## Computed volume per atom and elastic constant C13 of selected crystals that contain cadmium

Listed below are the volume per atom and elastic constant C13 of 7 crystals that contain cadmium. All values were obtained from vdW-DF-cx calculations in SIESTA.

```
crystal,structure,volume per atom (Å³),C13 (GPa)
CdS,P6_3mc,24.798,51.27
ZnCdSe2,P3m1,26.024,40.91
In2CdSiAs4,I-42m,26.679,45.65
Cd2HgSeS2,P3m1,26.945,41.23
ZnCdTe2,P3m1,32.033,31.15
RbCdSb,P4/nmm,33.693,15.50
CsCdSb,P4/nmm,35.767,14.06
```

A larger volume per atom is mostly accompanied by a lower elastic constant C13 in this table. An exception is In2CdSiAs4: its volume per atom is larger than that of ZnCdSe2 (26.679 Å³ against 26.024 Å³), yet its elastic constant C13 is higher (45.65 GPa against 40.91 GPa). The volume per atom ranges from 24.798 Å³ for CdS to 35.767 Å³ for CsCdSb.